Calculated densities of states near the Fermi level for crystals of the NiAs type

Take 12 crystals of the NiAs type. Their densities of states near the Fermi level were worked out with LDA (VWN) in FLEUR, and that is what the table shows. The crystal structures were relaxed beforehand with PBE, and these calculations start from those structures. We didn't calculate the mean atomic mass. You can read it off the chemical formula.

| crystal | mean atomic mass (u) | DOS within 0.2 eV of the Fermi level (states/eV per atom) |
|---|---|---|
| VP | 41.0 | 0.66 |
| FeS | 44.0 | 1.10 |
| SiGe | 50.4 | 0.38 |
| ZrN | 52.6 | 0.35 |
| MoN | 55.0 | 0.49 |
| FeSb | 88.8 | 1.01 |
| CrTe | 89.8 | 0.67 |
| PdSb | 114.1 | 0.48 |
| SiPb | 117.6 | 0.59 |
| IrSn | 155.5 | 0.41 |
| RhBi | 155.9 | 0.68 |
| PdBi | 157.7 | 0.50 |

Of all the crystals here, the density of states near the Fermi level is highest for FeS (1.10 states/eV per atom) and lowest for ZrN (0.35 states/eV per atom). Knowing the density of states near the Fermi level of a crystal here doesn't tell you much about its mean atomic mass, since the two aren't related in any obvious way. For VP and CrTe the density of states near the Fermi level barely differs (0.66 states/eV per atom, 0.67 states/eV per atom), whereas the mean atomic mass clearly does (41.0 u, 89.8 u).